# Films with (100) faces: band gap and electron affinity

Please find below the band gap and electron affinity of 13 films with (100) faces, which I calculated with r2SCAN in VASP. For the structures themselves, I relied on an earlier relaxation with LDA.

| crystal | crystal structure | film | band gap (eV) | electron affinity (eV) |
|---|---|---|---|---|
| SnO2(100) | I4_1/amd | 6.0 Å | 1.8 | 4.969 |
| Mg2ZnO3(100) | P2_1/m | 5.1 Å | 1.4 | 5.189 |
| In3SbAsP(100) | Imm2 | 8.6 Å | 1.0 | 3.849 |
| TiSnO4(100) | I-4m2 | 5.7 Å | 2.5 | 4.044 |
| ZrO2(100) | Pca2_1 | 10.4 Å | 4.0 | 3.641 |
| Bi2Se3(100) | Pnma | 17.5 Å | 1.2 | 4.225 |
| NaAlSi(100) | P4/nmm | 8.1 Å | 0.2 | 3.224 |
| Al3As2P(100) | I-4m2 | 5.9 Å | 0.6 | 5.095 |
| YSc5N6(100) | C2/m | 9.6 Å | 0.6 | 2.795 |
| ZrHfO4(100) | Pmmn | 7.1 Å | 4.0 | 1.927 |
| SiSn(100) | Pmma | 16.6 Å, H-capped | 0.8 | 3.686 |
| GaTlSe2(100) | I4/mcm | 15.6 Å | 0.8 | 4.833 |
| CuAsS(100) | Pnma | 11.2 Å | 0.3 | 4.096 |

In this table, the electron affinity and the band gap do not appear to be related in any clear way. The electron affinity ranges from 1.927 eV for ZrHfO4(100) to 5.189 eV for Mg2ZnO3(100).